# Maximum shift of a host atom, gap between filled and empty levels and defect formation energy across selenium vacancies

Below are calculated values of the maximum shift of a host atom, gap between filled and empty levels and defect formation energy for 6 selenium vacancies. The method throughout was r2SCAN+rVV10, run in the unnamed plane-wave code.

```
crystal    crystal structure                                      defect  max. shift of a host atom (Å)  gap between filled and empty levels (eV)  defect formation energy (eV)
Zn3Hg2Se5                R3m  Se vacancy (site 2 of 5), cell of 29 atoms                          0.698                                     0.571                          1.39
Ge7SnSe7S                 Pm  Se vacancy (site 4 of 7), cell of 31 atoms                          0.932                                     0.816                          1.65
Sn2SeS                Pmn2_1                Se vacancy, cell of 31 atoms                          0.477                                     0.625                          2.40
WSe2                P6_3/mmc                Se vacancy, cell of 23 atoms                          0.093                                     0.645                          2.41
In4TeSeS2               P3m1                Se vacancy, cell of 31 atoms                          0.244                                     0.277                          2.70
W4Se7S                    Pm  Se vacancy (site 5 of 7), cell of 23 atoms                          0.081                                     0.554                          3.40
```

The largest maximum shift of a host atom in the table belongs to the Se vacancy in Ge7SnSe7S (0.932 Å), and the smallest to the Se vacancy in W4Se7S (0.081 Å). Taken across the table, the crystals with the larger maximum shift of a host atom mostly show the lower defect formation energy. It does not hold for the Se vacancy in Ge7SnSe7S against the Se vacancy in Zn3Hg2Se5: maximum shift of a host atom 0.932 Å against 0.698 Å, but defect formation energy 1.65 eV against 1.39 eV, so the defect formation energy of the Se vacancy in Ge7SnSe7S is higher. The energies listed are for neutral defects, referenced to the pure elements for the atoms added or removed.